Computed values of work function, mean nearest-neighbour distance and density of states near the Fermi level for films that contain phosphorus

This table gives calculated values of the work function, mean nearest-neighbour distance and density of states near the Fermi level for 9 films that contain phosphorus, with every calculation done in VASP at the PBE level.

\begin{tabular}{lrrrrr}
\hline
crystal & crystal structure & film & work function (eV) & mean nearest-neighbour distance (Å) & DOS within 0.2 eV of the Fermi level (states/eV per atom) \\
\hline
Ir2P(111) & – & 10 Å, Ir at the surface & 5.0 & 2.40 & 0.340 \\
Co2PBr(11-20) & P-6m2 & 9.8 Å & 5.4 & 2.24 & 0.917 \\
NbVP2(010) & Imm2 & 4.9 Å & 4.6 & 2.39 & 0.969 \\
Ta2AsP(11-20) & P-6m2 & 10.1 Å & 4.3 & 2.53 & 0.484 \\
TaNbP2(100) & Imm2 & 6.6 Å & 4.1 & 2.48 & 0.641 \\
Zr2NiP(010) & P2\_1/m & 3.6 Å & 3.5 & 2.43 & 1.240 \\
MnNiP(010) & Pnma & 6.9 Å & 4.6 & 2.26 & 0.802 \\
KMnP(100) & P4/nmm & 7.6 Å & 3.1 & 2.59 & 0.664 \\
BaMn2P2(101) & I4/mmm & 3.6 Å & 3.8 & 2.43 & 0.897 \\
\hline
\end{tabular}

Crystals with a larger mean nearest-neighbour distance tend to have a smaller work function, although this is a general tendency and not a strict rule. Not all crystals fit this pattern, as the case of Ta2AsP(11-20) and Zr2NiP(010) shows: the mean nearest-neighbour distance of Ta2AsP(11-20) is larger (2.53 Å against 2.43 Å), while its work function is larger (4.3 eV against 3.5 eV). The 3 crystals that contain manganese have a mean work function of 3.8 eV, compared with 4.5 eV for the rest. The work function ranges from 3.1 eV for KMnP(100), which has the smallest work function, up to 5.4 eV for Co2PBr(11-20), which has the largest work function.